## Results for silicon vacancies: maximum shift of a host atom, outward shift of the neighbours and defect formation energy

Using SevenNet 0.13.0 with SevenNet-l3i5, we calculated the maximum shift of a host atom, outward shift of the neighbours and defect formation energy of 16 silicon vacancies. The table summarizes the values.

| crystal | crystal structure | defect | max. shift of a host atom (Å) | mean outward shift of neighbours (Å) | defect formation energy (eV) |
|---|---|---|---|---|---|
| Si4GeSn | Imm2 | Si vacancy (next to 2 Si and 2 Sn), cell of 29 atoms | 1.8 | −0.46 | 1.013 |
| VSiC2 | P3m1 | Si vacancy (site 2 of 2), cell of 31 atoms | 0.6 | 0.31 | 5.547 |
| CoSi2 | fluorite | Si vacancy, cell of 47 atoms | 0.5 | −0.50 | 1.858 |
| Si3Ge | P3m1 | Si vacancy (site 7 of 9), cell of 47 atoms | 0.4 | −0.27 | 2.260 |
| TaSiC2 | P3m1 | Si vacancy, cell of 35 atoms | 0.4 | 0.38 | 3.815 |
| CaSi2 | R-3m | Si vacancy (site 1 of 2), cell of 23 atoms | 0.4 | −0.39 | −0.045 |
| SnSiO4 | Cmmm | Si vacancy, +2% biaxial strain in the (001) plane, cell of 23 atoms | 0.4 | 0.25 | 12.864 |
| Si4GeC | P3m1 | Si vacancy (next to 1 Ge and 3 Si), cell of 23 atoms | 0.4 | −0.35 | 0.910 |
| Si5Ge3 | Cm | Si vacancy (site 4 of 5), cell of 31 atoms | 0.3 | −0.28 | 1.739 |
| Si7Ge5 | Cm | Si vacancy (site 2 of 7), cell of 35 atoms | 0.3 | −0.26 | 2.072 |
| Ge2SiN4 | P2_1/m | Si vacancy, cell of 27 atoms | 0.2 | 0.13 | 11.147 |
| HfTiSi4 | F222 | Si vacancy (14-fold site), cell of 35 atoms | 0.2 | −0.02 | 1.554 |
| NbWSi4 | C2/m | Si vacancy (next to 2 Nb, 5 Si and 3 W), cell of 35 atoms | 0.2 | −0.04 | 1.701 |
| ThFe2Si2 | I4/mmm | Si vacancy, cell of 24 atoms | 0.1 | 0.01 | 3.221 |
| Si2C3 | R3m | Si vacancy (site 1 of 4), cell of 39 atoms | 0.1 | 0.03 | 4.623 |
| Co3NiSi8 | Cmmm | Si vacancy (next to 3 Co and 1 Ni), cell of 23 atoms | 0.1 | 0.02 | 1.752 |

The defect formation energy and the outward shift of the neighbours mostly move in the same direction. A crystal with a higher defect formation energy usually also has a larger outward shift of the neighbours. Comparing the Si vacancy in CoSi2 with the Si vacancy in HfTiSi4 shows an exception. The defect formation energy of the Si vacancy in CoSi2 is higher (1.858 eV against 1.554 eV), while its outward shift of the neighbours is smaller (−0.50 Å against −0.02 Å).

A further exception appears for the Si vacancy in Si3Ge and the Si vacancy in Co3NiSi8. Although the defect formation energy of the Si vacancy in Si3Ge (2.260 eV) is higher than that of the Si vacancy in Co3NiSi8 (1.752 eV), the outward shift of the neighbours of the Si vacancy in Si3Ge, −0.27 Å, is smaller than the 0.02 Å found for the Si vacancy in Co3NiSi8. The defect formation energy ranges from −0.045 eV for the Si vacancy in CaSi2 to 12.864 eV for the Si vacancy in SnSiO4. Each defect is neutral, and the pure elements serve as the source and sink for the atoms exchanged.